Gathered in the table are 8 crystals of space group P6_3mc that contain carbon, together with their band gap, elastic constant C33 and elastic constant C11 as calculated with the unnamed code using PBEsol.

```
crystal     band gap (eV)  C33 (GPa)  C11 (GPa)
YGaCO                1.64     254.03        299
YAlCO                1.35     272.01        300
YInCO                1.14     219.78        259
TiSiC2               0.97     243.71        344
Zr2Mo2SiC3           0.00     363.25        406
ZrTaAlC              0.00     276.60        327
TaSiC2               0.00     412.47        392
TiMoSiC              0.00     334.21        325
```

In the sequence YAlCO 1.35 eV, YGaCO 1.64 eV, YInCO 1.14 eV, which differs only in one element taken from successive rows of a group, the band gap goes up at some steps and down at others. Taken together, the entries show the band gap falling as the elastic constant C11 grows in most cases, so that a higher elastic constant C11 mostly goes with a smaller band gap. One departure from the trend concerns TiSiC2 and TiMoSiC. Although the elastic constant C11 of TiSiC2 is higher, at 344 GPa compared with 325 GPa, its band gap is larger, 0.97 eV against 0.00 eV. Averaged over the 3 crystals that contain oxygen, the band gap is 1.38 eV, while the other crystals average 0.19 eV.